# A table of band gaps for crystals that contain beryllium

Using PBE in FLEUR MaX-R8.1, we calculated the band gaps of 9 crystals that contain beryllium, and the results are listed below. For the record, PBEsol was used to relax the crystal structures before these values were calculated. For mean atomic mass, the formula is all that is needed, so this column is not a calculated property. Band gaps calculated with PBE tend to fall short of measured band gaps.

```json
[
  {"crystal": "BeO", "structure": "wurtzite", "band gap (eV)": 7.639, "mean atomic mass (u)": 13},
  {"crystal": "BeO", "structure": "zinc blende", "band gap (eV)": 6.915, "mean atomic mass (u)": 13},
  {"crystal": "ZnBeS2", "structure": "R3m", "band gap (eV)": 2.840, "mean atomic mass (u)": 35},
  {"crystal": "Zn3BeS4", "structure": "P3m1", "band gap (eV)": 2.684, "mean atomic mass (u)": 42},
  {"crystal": "BeTe", "structure": "wurtzite", "band gap (eV)": 2.191, "mean atomic mass (u)": 68},
  {"crystal": "BeS", "structure": "NiAs type", "band gap (eV)": 1.440, "mean atomic mass (u)": 21},
  {"crystal": "BeAgSb", "structure": "P6_3mc", "band gap (eV)": 0.000, "mean atomic mass (u)": 80},
  {"crystal": "BeHg3O4", "structure": "I-42m", "band gap (eV)": 0.000, "mean atomic mass (u)": 84},
  {"crystal": "TiBeCo2", "structure": "Heusler", "band gap (eV)": 0.000, "mean atomic mass (u)": 44}
]
```

On the whole, mean atomic mass and band gap pull in opposite directions here: where the mean atomic mass is higher, the band gap is usually smaller. Counterexample: Zn3BeS4, mean atomic mass 42 u, band gap 2.684 eV, against BeS, mean atomic mass 21 u, band gap 1.440 eV. The mean atomic mass is higher for Zn3BeS4, the band gap larger. On average, the band gap is 4.851 eV for the 3 crystals that contain oxygen, and 1.526 eV for the others.